Collected below are the band gaps of 8 crystals of space group P321, obtained from HSE06@PBE calculations carried out with GPAW 26.7.0. The crystal structures had been relaxed beforehand with r2SCAN. Only the mean atomic mass is independent of the calculations. It is obtained from the formula of each crystal.

\begin{tabular}{lrr}
\hline
crystal & band gap (eV) & mean atomic mass (u) \\
\hline
Si3Sn2C & 1.0 & 55.6 \\
K3Sb2Cl9 & 3.2 & 48.6 \\
GeSnO4 & 4.0 & 42.6 \\
Si3SnC2 & 1.5 & 37.8 \\
SnSiO4 & 4.1 & 35.1 \\
SnCO4 & 2.7 & 32.5 \\
SiGeO4 & 5.9 & 27.5 \\
CaCO3 & 7.1 & 20.0 \\
\hline
\end{tabular}

The table shows a general tendency for the mean atomic mass to decrease with increasing band gap, even if individual crystals depart from it. Counter to this trend, the band gap of K3Sb2Cl9 (3.2 eV) is larger than that of Si3SnC2 (1.5 eV), and yet the mean atomic mass of K3Sb2Cl9 (48.6 u) is higher than that of Si3SnC2 (37.8 u). Of the crystals listed, CaCO3 has the largest band gap, at 7.1 eV, and Si3Sn2C the smallest, at 1.0 eV. Of the crystals listed, 5 contain oxygen. Their mean band gap is 4.8 eV, against 1.9 eV for the remainder.